### The minimum direct gaps of crystals of three elements

Using FLEUR and LDA, we obtained the minimum direct gaps of 12 crystals of three elements, listed in the table that follows. The crystal structures had been relaxed with PBE before these calculations. The mean atomic mass is not produced by the calculations but is fixed by the formula.

| crystal | mean atomic mass (u) | minimum direct gap (eV) |
|---|---|---|
| SnPbO3 (cubic perovskite) | 74.78 | 1.9 |
| YInN2 (P4/nmm) | 57.94 | 0.7 |
| Ga2PCl (Pmn2_1) | 51.47 | 0.6 |
| Zr2HfO6 (P-3m1) | 50.77 | 3.5 |
| ScInN2 (P-3m1) | 46.95 | 1.0 |
| LaAlO3 (cubic perovskite) | 42.78 | 3.5 |
| LaAlO3 (Imma) | 42.78 | 3.8 |
| Mg2SeS (P3m1) | 39.91 | 2.5 |
| Al3InN4 (P3m1) | 31.47 | 1.4 |
| Mg2GeO4 (P-3m1) | 26.46 | 3.2 |
| ScAlN2 (P-3m1) | 24.99 | 1.3 |
| Al2CS (R3m) | 24.51 | 1.8 |

In this table, the minimum direct gap shows no clear dependence on the mean atomic mass. Looking at the minimum direct gap, the largest value belongs to LaAlO3 (Imma) (3.8 eV) and the smallest to Ga2PCl (0.6 eV).